### Computed elastic constant C44 and minimum optical phonon frequency for crystals of space group P6_3mc

Values for elastic constant C44 and minimum optical phonon frequency of 12 crystals of space group P6_3mc come from PET-MAD-S 1.6+D3(BJ) calculations run in UPET 0.3.1.

```
crystal,C44 (GPa),min. optical phonon at Γ (cm⁻¹)
WAsBr,6,12.67
GaInSe2,9,17.99
In2SeS,10,19.85
GaInS2,11,23.09
MoPBr,13,26.38
LaTeCl,20,43.30
CaAlBiO,31,46.43
HfSiC2,58,63.03
ZrSiC2,55,81.74
CaAlAsO,49,84.35
CaAlPO,52,102.27
TiSiC2,80,128.87
```

The highest minimum optical phonon frequency belongs to TiSiC2 (128.87 cm⁻¹) and the lowest to WAsBr (12.67 cm⁻¹). Crystals with a higher minimum optical phonon frequency mostly have a higher elastic constant C44 too.

One exception is CaAlAsO. Its minimum optical phonon frequency is higher than that of HfSiC2 (84.35 cm⁻¹ vs 63.03 cm⁻¹), but its elastic constant C44 is lower (49 GPa vs 58 GPa). For the 3 entries that contain silicon, the minimum optical phonon frequency averages 91.21 cm⁻¹. The remaining ones average 41.81 cm⁻¹. The minimum optical phonon frequency drops steadily down the group: TiSiC2 128.87 cm⁻¹, ZrSiC2 81.74 cm⁻¹, HfSiC2 63.03 cm⁻¹.